For 17 crystals that contain sulfur, the volume per atom and formation energy were calculated with PET-OMAD-S+D3(BJ) using UPET. The results are tabulated below.

| crystal | structure | volume per atom (Å³) | formation energy (eV/atom) |
|---|---|---|---|
| Al2S3 | Cc | 20.1 | -1.131 |
| W4SeS7 | Pm | 16.8 | -0.967 |
| W2SeS3 | Pmm2 | 17.1 | -0.911 |
| ZnGa2S4 | P-42m | 19.5 | -0.840 |
| W5Se4S6 | Cm | 17.5 | -0.838 |
| BeS | NiAs type | 11.7 | -0.780 |
| Zn4PbS5 | R3m | 20.8 | -0.729 |
| In2S3 | R-3c | 21.4 | -0.695 |
| SiS2 | P3_221 | 19.9 | -0.684 |
| AlAgSeS | Cc | 21.5 | -0.642 |
| Cd6SeS5 | Cm | 24.5 | -0.632 |
| Cd3Se2S | Cc | 26.1 | -0.540 |
| In2Cu2SeS3 | C2 | 20.9 | -0.495 |
| ZnCu2SnSeS3 | P1 | 19.5 | -0.480 |
| Cd3TeSeS | Pmm2 | 27.8 | -0.456 |
| SiGeSe2S2 | P1 | 22.4 | -0.441 |
| WMoTe3S | Pmn2_1 | 21.5 | -0.324 |

The table showed a tendency for the volume per atom to be larger in crystals whose formation energy was higher. ZnCu2SnSeS3 and In2S3 were one exception. Although ZnCu2SnSeS3 had the higher formation energy (-0.480 eV/atom, against -0.695 eV/atom for In2S3), its volume per atom of 19.5 Å³ was smaller than the 21.4 Å³ of In2S3. The comparison of BeS with Al2S3 likewise gave an exception. With -0.780 eV/atom, BeS had the higher formation energy (-1.131 eV/atom for Al2S3), but its volume per atom (11.7 Å³) was smaller than that of Al2S3 (20.1 Å³).